## Ionisation energy and surface energy across films with (100) faces that contain phosphorus

We calculated the ionisation energy and surface energy of 12 films with (100) faces that contain phosphorus with PBEsol, using Quantum ESPRESSO 7.5, and collected the results in the table below.

```
crystal          crystal structure    film  ionisation energy (eV)  surface energy (J/m²)
Ga2InSb2P(100)               I-4m2   8.5 Å                     4.5                  0.490
AlIn4SbP4(100)                 I-4  14.0 Å                     4.6                  0.813
GaRu2P(100)                   P2_1   4.7 Å                     4.7                  2.167
Ga5As2P3(100)                   C2  17.5 Å                     4.9                  1.141
AlGa2P2N(100)                 Imm2   5.4 Å                     5.0                  1.107
AlGa4As4P(100)                Imm2   8.0 Å                     5.1                  0.749
Ga2InP3(100)                 I-4m2   7.9 Å                     5.2                  0.781
Al3Ga2As4P(100)              I-4m2   6.0 Å                     5.2                  0.840
AlGa2AsP2(100)               I-4m2   3.9 Å                     5.5                  0.689
Al2AsP(100)                 Pmn2_1   5.9 Å                     5.5                  0.950
Al2Ga2InP5(100)              I-4m2   3.9 Å                     5.5                  0.710
GaPO4(100)                     I-4   4.9 Å                     8.2                  0.880
```

GaPO4(100) has the highest ionisation energy in the table, at 8.2 eV. Ga2InSb2P(100) has the lowest ionisation energy, at 4.5 eV. There is no obvious link between the surface energy and the ionisation energy here.